For 20 crystals that contain nitrogen, the table gives the maximum atomic spin moments as obtained from LDA calculations carried out with SIESTA. The geometries entering these calculations come from an earlier relaxation with PBEsol. The column with the mean atomic mass is taken from the formula of each crystal rather than computed.

```
crystal,structure,mean atomic mass (u),max. spin moment of an atom (μB)
VW4N5,I4/m,85.63,1.64
Ta4VN5,I4/m,84.48,1.21
Hf2CrN3,C2/c,75.17,2.06
HfCrN2,P-6m2,64.62,1.70
TaNb2CrN4,R-3m,59.35,2.04
NbCrRu4N6,P-3m1,52.77,1.68
Co4N,Pm-3m,49.95,1.84
Zr4NbCrN6,P-3m1,49.49,1.85
TiVCo6N2,Fm-3m,48.04,1.34
TiCo3N,Pm-3m,47.73,0.63
Ti2MnFe9N3,P-3m1,46.35,3.52
CrMoN2,R-3m,43.99,2.30
Fe5SnN6,C2/m,40.16,2.86
TiNbCrN3,P3m1,39.13,2.06
Ti2CrN3,Immm,31.63,1.86
TiCrCN,Cm,31.47,1.57
Co5N8,F-43m,31.29,0.06
TiSiN,Pmn2_1,29.99,0.19
MnCN2,P-6m2,23.74,4.27
Li3FeN2,Ibam,17.45,0.03
```

The largest maximum atomic spin moment in the table belongs to MnCN2 (4.27 μB), the smallest to Li3FeN2 (0.03 μB). No clear trend links the maximum atomic spin moment to the mean atomic mass among the entries listed. Taking the 4 crystals that contain cobalt as one group and the rest as another, the mean maximum atomic spin moment comes to 0.97 μB and 1.93 μB. We should keep in mind that such calculations do not show whether every one of these crystals can be made. Some are known only on paper.